### Calculated lattice parameter a and density of crystals of space group P6_3/mmc that contain nitrogen

Using UPET 0.3.1, the lattice parameter a and density of 8 crystals of space group P6_3/mmc that contain nitrogen were calculated with PET-MAD-S 1.6+D3(BJ). The results are set out in the table below.

```
crystal	a (Å)	density (g/cm³)
MgMoN2	2.90	6.48
ZnMoN2	2.89	8.17
CaMoN2	3.01	6.12
ScN	3.69	3.72
AlN	3.29	3.51
Ti4AlN3	2.98	4.87
Zr2SN2	3.61	5.59
Li3N	3.47	1.80
```

On the whole, the density is lower where the lattice parameter a is larger, though the tendency is not without exceptions. Compare ScN with Li3N. The lattice parameter a of ScN is 3.69 Å, that of Li3N 3.47 Å, and yet the density of ScN (3.72 g/cm³) is higher than that of Li3N (1.80 g/cm³). A similar departure is seen with Zr2SN2 and AlN. The lattice parameter a of Zr2SN2 is larger than that of AlN, 3.61 Å against 3.29 Å, but its density, 5.59 g/cm³, is higher than that of AlN, which is 3.51 g/cm³.